**Crystals of space group P1 and their volume per atom and band gap**

I ran PBEsol calculations in Quantum ESPRESSO for 14 crystals of space group P1. The table gives their volume per atom and band gap.

| crystal | volume per atom (Å³) | band gap (eV) |
|---|---|---|
| Si3Sn5 | 25.6 | 0.000 |
| PtSn3P2 | 22.5 | 0.000 |
| TaNbTeSe7 | 22.8 | 0.000 |
| PtSi3P2 | 16.9 | 0.437 |
| SnO2 | 26.8 | 2.307 |
| Al3Ga2InN6 | 11.5 | 2.324 |
| Zr2HfSi3N8 | 11.6 | 2.520 |
| SiGeS3O | 21.0 | 2.629 |
| Y2TaNbO8 | 11.7 | 2.760 |
| GaInP2N4O2 | 12.5 | 3.049 |
| Si2GeN4 | 11.1 | 3.667 |
| ZrTi2Si3O12 | 16.3 | 4.173 |
| ZrHf2Si3O12 | 16.7 | 4.739 |
| BPO4 | 10.1 | 5.480 |

PtSi3P2 has a volume per atom of 16.9 Å³ and ZrHf2Si3O12 one of 16.7 Å³, nearly the same. The band gap is 0.437 eV for PtSi3P2 but 4.739 eV for ZrHf2Si3O12. Crystals with a larger volume per atom mostly have a smaller band gap. It is a tendency, not a strict rule. ZrHf2Si3O12 is one case that doesn't fit. Its volume per atom of 16.7 Å³ is larger than the 11.5 Å³ of Al3Ga2InN6. Its band gap of 4.739 eV is larger than the 2.324 eV of Al3Ga2InN6. Another exception is SnO2 compared with PtSn3P2. SnO2 has the larger volume per atom, at 26.8 Å³ against 22.5 Å³. Its band gap is nonetheless larger, at 2.307 eV against 0.000 eV for PtSn3P2. Averaged over the 7 crystals that contain oxygen, the band gap is 3.591 eV. For the rest it is 1.278 eV. PBEsol usually underestimates band gaps compared with measurements. One limit applies to the whole list. The calculations do not show whether the crystals can be made, and some are only on paper.